Using GPAW 26.7.0 with PBE, we computed formation energy, volume per atom and density for 10 crystals of three elements. The values follow.

| crystal | structure | formation energy (eV/atom) | volume per atom (Å³) | density (g/cm³) |
|---|---|---|---|---|
| Ca2Si3B | R32 | -0.2561 | 18.75 | 2.59 |
| SiAs2O5 | Cmc2_1 | -1.6479 | 15.41 | 3.47 |
| Ge3Se2S | P-3m1 | -0.2180 | 21.71 | 5.20 |
| SiGe4Sn3 | R3 | 0.1835 | 25.10 | 5.58 |
| GeSn4C3 | P-43m | 0.7819 | 19.32 | 6.27 |
| ZrNiP | P-62m | -1.0827 | 14.38 | 6.96 |
| Pd4Si3Ge | Pm | -0.5017 | 15.48 | 7.81 |
| PbSbO3 | cubic perovskite | -1.1006 | 14.95 | 8.38 |
| W2MoSi6 | Fmmm | -0.3845 | 13.68 | 8.53 |
| Ni3Cu3Sn2 | R-3m | -0.0541 | 13.79 | 9.10 |

A higher density mostly goes with a smaller volume per atom. Compared with Ca2Si3B, SiGe4Sn3 has a higher density (5.58 g/cm³, 2.59 g/cm³) and still a larger volume per atom (25.10 Å³, 18.75 Å³). SiGe4Sn3 has the larger volume per atom, yet it is denser than Ca2Si3B. This is because its atoms are heavier on average (84.34 u against 29.20 u). Compared with SiAs2O5, GeSn4C3 too has a higher density (6.27 g/cm³ to 3.47 g/cm³) and yet a larger volume per atom (19.32 Å³ to 15.41 Å³). Despite a larger volume per atom, GeSn4C3 is denser than SiAs2O5, since its mean atomic mass is 72.94 u compared with 32.24 u for SiAs2O5. With 25.10 Å³, SiGe4Sn3 tops the table in volume per atom. At the bottom is W2MoSi6, with 13.68 Å³. Mean volume per atom: 20.40 Å³ for the 4 crystals that contain germanium, 15.16 Å³ for the others.